The following table gives 6 crystals of space group I4_1/amd that contain oxygen together with their band gap and lattice parameter a, as obtained from PBE+D3(BJ) calculations run in VASP. Band gaps calculated with PBE+D3(BJ) are usually smaller than measured ones.

```
crystal,band gap (eV),a (Å)
SiO2,6.01,3.506
H2O,5.37,4.699
CaZnO2,2.40,4.676
MgZnO2,1.87,4.244
MnO2,0.00,3.733
AuO2,0.00,4.192
```

If you compare the band gap with the lattice parameter a crystal by crystal, no clear trend appears. A similar lattice parameter a does not guarantee a similar band gap. H2O has 4.699 Å and CaZnO2 has 4.676 Å, yet their band gap values are 5.37 eV and 2.40 eV. Of all the crystals in the table, H2O has the largest lattice parameter a, at 4.699 Å, and SiO2 the smallest lattice parameter a, at 3.506 Å.